Using PBE+U within VASP, we calculated the formation energy and band gap on the k-point mesh of 15 crystals of space group Pmn2_1. The results are collected in the table. A gap below 0.1 eV counts as zero.

| crystal | formation energy (eV/atom) | gap on the k-point mesh (eV) |
|---|---|---|
| EuB4O7 | -3.00 | 4.18 |
| MnAg5O4 | -0.60 | 0.00 |
| Zn3FeO4 | -1.69 | 0.26 |
| VTl5O4 | -1.24 | 0.00 |
| CsTi3VO9 | -3.06 | 1.61 |
| RbNbV3O9 | -2.62 | 1.44 |
| KNa4CrO4 | -1.67 | 0.85 |
| Li2CrGeO5 | -2.18 | 1.08 |
| Eu2Ni6PtP4 | -0.72 | 0.00 |
| CaPrV2O6 | -3.06 | 0.44 |
| MnCu2SnO4 | -1.32 | 0.00 |
| SrCo2Ge2O7 | -2.07 | 2.09 |
| SrCr2O4 | -2.67 | 3.41 |
| Eu6BrCl3O4 | -2.86 | 0.26 |
| LiLuCr2O6 | -2.57 | 0.63 |

A higher formation energy is, for the most part, accompanied by a smaller band gap on the k-point mesh. A counterexample is given by SrCo2Ge2O7 and CaPrV2O6. With a formation energy of -2.07 eV/atom, SrCo2Ge2O7 exceeds CaPrV2O6 (-3.06 eV/atom) in this respect, but its band gap on the k-point mesh, 2.09 eV, is larger than the 0.44 eV found for CaPrV2O6.

Likewise, Li2CrGeO5 does not follow the trend when compared with Eu6BrCl3O4: its formation energy is higher (-2.18 eV/atom against -2.86 eV/atom), whereas its band gap on the k-point mesh, at 1.08 eV, is larger than the 0.26 eV of Eu6BrCl3O4. The formation energy of RbNbV3O9 (-2.62 eV/atom) is close to that of SrCr2O4 (-2.67 eV/atom), whereas their band gap on the k-point mesh values, 1.44 eV and 3.41 eV, are distinctly different.